For 19 crystals of space group P-4m2 that contain sulfur, we calculated the lattice parameter a and density with PET-MAD-S 1.6, using UPET 0.3.1, and gathered the results in the table.

| crystal | a (Å) | density (g/cm³) |
|---|---|---|
| Zn2TeS | 4.066 | 5.1 |
| Mg2TeS | 4.269 | 3.1 |
| HfTiS4 | 4.282 | 5.0 |
| Mg2SeS | 4.109 | 2.7 |
| MgHgS2 | 4.127 | 4.9 |
| Hg2SeS | 4.291 | 7.6 |
| ZrHfS4 | 4.396 | 5.3 |
| Cd4TeSeS2 | 4.322 | 5.2 |
| Mg4Te3S | 4.427 | 3.5 |
| CdHgS2 | 4.189 | 6.1 |
| BeHgS2 | 3.717 | 5.8 |
| HfSnS4 | 4.320 | 5.4 |
| Cd4Te3S | 4.522 | 5.5 |
| CdPbS2 | 4.375 | 5.3 |
| MgCdS2 | 4.083 | 3.5 |
| ZrSnS4 | 4.348 | 4.2 |
| Cd2TeS | 4.384 | 5.3 |
| CdZnS2 | 3.955 | 4.5 |
| Zr3HfS8 | 4.406 | 4.7 |

There is no clear trend linking lattice parameter a and density among these crystals. Cd4Te3S has the largest lattice parameter a in the table, at 4.522 Å, and BeHgS2 the smallest, at 3.717 Å.